### Calculated density and minimum direct gap for crystals of two elements

This entry collects density and minimum direct gap for 19 crystals of two elements. None of the values is measured: I calculated all of them in VASP with r2SCAN+rVV10.

| crystal | structure | density (g/cm³) | minimum direct gap (eV) |
|---|---|---|---|
| WTe2 | P6_3/mmc | 9.4 | 1.07 |
| PbTe | NiAs type | 8.0 | 0.41 |
| HfSe2 | P4_2/nmc | 8.0 | 0.52 |
| Bi2Te3 | Pnma | 7.6 | 0.76 |
| TlCl | Cmcm | 6.8 | 2.68 |
| FeSi | P2_13 | 6.6 | 0.33 |
| Cu2O | Pn-3m | 6.2 | 0.78 |
| SiGe7 | P-43m | 5.0 | 0.81 |
| MgTe | rock salt | 4.9 | 2.85 |
| SiSe2 | CdI2 type | 4.7 | 1.44 |
| ZrS2 | CdI2 type | 3.8 | 1.81 |
| MgO | rock salt | 3.6 | 5.75 |
| Si3N4 | I-43d | 3.5 | 4.89 |
| NaBr | rock salt | 3.4 | 5.03 |
| Si3Ge | P-4m2 | 3.2 | 0.81 |
| SiC | Imm2 | 3.0 | 1.89 |
| BeS | wurtzite | 2.4 | 5.62 |
| HC | P-3m1 | 1.7 | 3.89 |
| SiH | P-3m1 | 1.5 | 2.40 |

Of the crystals listed, WTe2 has the highest density, 9.4 g/cm³, and SiH the lowest, 1.5 g/cm³. Where one crystal has a higher density than another, its minimum direct gap is usually smaller. The minimum direct gap of MgO is larger than that of SiH (5.75 eV against 2.40 eV), even though MgO has the higher density (3.6 g/cm³ against 1.5 g/cm³).